In the table, 10 crystals that contain selenium are listed together with their density, minimum direct gap and mean nearest-neighbour distance, obtained from r2SCAN calculations performed in the unnamed code.

```
crystal       structure  density (g/cm³)  minimum direct gap (eV)  mean nearest-neighbour distance (Å)
NaLiAl2Se4       C222_1            3.248                    3.223                                 2.45
Zn2CdSeS2        Cmc2_1            4.788                    2.013                                 2.39
ZrSnSe3             R3m            4.899                    1.292                                 2.65
MgCd3Te2Se2        P3m1            5.087                    0.990                                 2.71
MgCd5Se6           P3m1            5.158                    1.305                                 2.64
ZrCdSeC            P3m1            5.345                    1.346                                 2.22
ZnCdTeSe           P3m1            5.554                    0.360                                 2.61
GaInCu2Se4          I-4            5.622                    0.313                                 2.44
Zn2Hg3Pb3Se8       Cmm2            6.629                    1.033                                 2.61
ThSe2              Pnma            8.367                    1.031                                 2.99
```

The minimum direct gaps range from 0.313 eV for GaInCu2Se4 to 3.223 eV for NaLiAl2Se4. An inverse relation between density and minimum direct gap is observed: a higher density mostly goes with a smaller minimum direct gap. This does not hold for ZrCdSeC compared with ZrSnSe3. With a higher density, 5.345 g/cm³ versus 4.899 g/cm³, ZrCdSeC nonetheless has a larger minimum direct gap, 1.346 eV versus 1.292 eV. A further exception is found for Zn2Hg3Pb3Se8 and MgCd3Te2Se2: Zn2Hg3Pb3Se8 has the higher density (6.629 g/cm³ against 5.087 g/cm³), yet its minimum direct gap is larger than that of MgCd3Te2Se2 (1.033 eV against 0.990 eV).